### Calculated band gap and density of crystals that contain oxygen

Calculated band gap and density are given for 11 crystals that contain oxygen. The calculations used PBE and were run in VASP. The mean atomic mass is not a calculated quantity. It follows directly from the chemical formula.

```json
[
  {"crystal": "BaSnSO2", "structure": "P4/mmm", "mean atomic mass (u)": 64.0, "band gap (eV)": 0.0, "density (g/cm³)": 5.707},
  {"crystal": "PbSb2O6", "structure": "R-3m", "mean atomic mass (u)": 60.7, "band gap (eV)": 2.2, "density (g/cm³)": 7.472},
  {"crystal": "Sr2InAgO4", "structure": "P4/mmm", "mean atomic mass (u)": 57.7, "band gap (eV)": 1.1, "density (g/cm³)": 5.263},
  {"crystal": "GaInO2", "structure": "P3m1", "mean atomic mass (u)": 54.1, "band gap (eV)": 0.0, "density (g/cm³)": 5.086},
  {"crystal": "HfTiO4", "structure": "P4/nbm", "mean atomic mass (u)": 48.4, "band gap (eV)": 2.9, "density (g/cm³)": 7.601},
  {"crystal": "LuYSc2O6", "structure": "P-6m2", "mean atomic mass (u)": 45.0, "band gap (eV)": 3.2, "density (g/cm³)": 5.535},
  {"crystal": "Zn6CdO7", "structure": "Imm2", "mean atomic mass (u)": 44.0, "band gap (eV)": 0.4, "density (g/cm³)": 5.642},
  {"crystal": "ZnGeO3", "structure": "C2/m", "mean atomic mass (u)": 37.2, "band gap (eV)": 1.3, "density (g/cm³)": 5.620},
  {"crystal": "YScO3", "structure": "R3c", "mean atomic mass (u)": 36.4, "band gap (eV)": 4.5, "density (g/cm³)": 4.600},
  {"crystal": "Li3NbGa3O8", "structure": "R-3m", "mean atomic mass (u)": 30.1, "band gap (eV)": 0.0, "density (g/cm³)": 4.745},
  {"crystal": "LiVO2", "structure": "I4_1/amd", "mean atomic mass (u)": 22.5, "band gap (eV)": 0.0, "density (g/cm³)": 4.237}
]
```

In general, the mean atomic mass is higher where the density is higher. The relation is a tendency, not a rule. A counterexample is Zn6CdO7 against Sr2InAgO4: its density is higher (5.642 g/cm³ against 5.263 g/cm³), but its mean atomic mass of 44.0 u is lower than the 57.7 u of Sr2InAgO4.

Despite its heavier atoms, Sr2InAgO4 has the lower density. Its atoms take up more room (18.217 Å³ against 12.964 Å³ for Zn6CdO7), and density is mean atomic mass divided by volume per atom. BaSnSO2 (density 5.707 g/cm³) and ZnGeO3 (density 5.620 g/cm³) are nearly matched in density. Their mean atomic masses, 64.0 u and 37.2 u, are not. At the upper end of the density range is HfTiO4 with 7.601 g/cm³. At the lower end is LiVO2 with 4.237 g/cm³. Band gaps calculated with PBE tend to be smaller than measured band gaps.